Calculated gap between filled and empty levels, substitution energy and maximum atomic spin moment for point defects in crystals that contain oxygen

This table covers 6 point defects in crystals that contain oxygen. For each, the gap between filled and empty levels, substitution energy and maximum atomic spin moment were computed with r2SCAN. GPAW was used.

\begin{tabular}{lrrrrr}
\hline
crystal & crystal structure & defect & gap between filled and empty levels (eV) & substitution energy (eV) & max. spin moment of an atom (μB) \\
\hline
Zr3HfO8 & Pmm2 & Y-doped, cell of 24 atoms & 0.000 & 2.530 & 0.10 \\
Na3SbO4 & P-43n & Sn-doped, cell of 32 atoms & 0.000 & 2.575 & 0.13 \\
Na2TaO3 & C2/m & Pb-doped, cell of 36 atoms & 0.028 & 4.817 & 0.14 \\
Si2GeSnO8 & P1 & Al-doped, cell of 24 atoms & 0.256 & 2.664 & 0.25 \\
Zn2Co3O8 & P6\_3mc & Mg-doped, cell of 26 atoms & 0.464 & -2.392 & 0.69 \\
Ba2ZnGe2O7 & P-42\_1m & Sb-doped, cell of 24 atoms & 0.919 & 2.483 & 0.16 \\
\hline
\end{tabular}

On the whole, the maximum atomic spin moment is larger in crystals whose gap between filled and empty levels is larger. The trend is not without exceptions. Against this tendency, the maximum atomic spin moment of Sb-doped Ba2ZnGe2O7 (0.16 μB) is smaller than that of Al-doped Si2GeSnO8 (0.25 μB), although Sb-doped Ba2ZnGe2O7 has a larger gap between filled and empty levels (0.919 eV against 0.256 eV). Only neutral defects are treated here. Their energies assume that atoms are exchanged with the pure elements.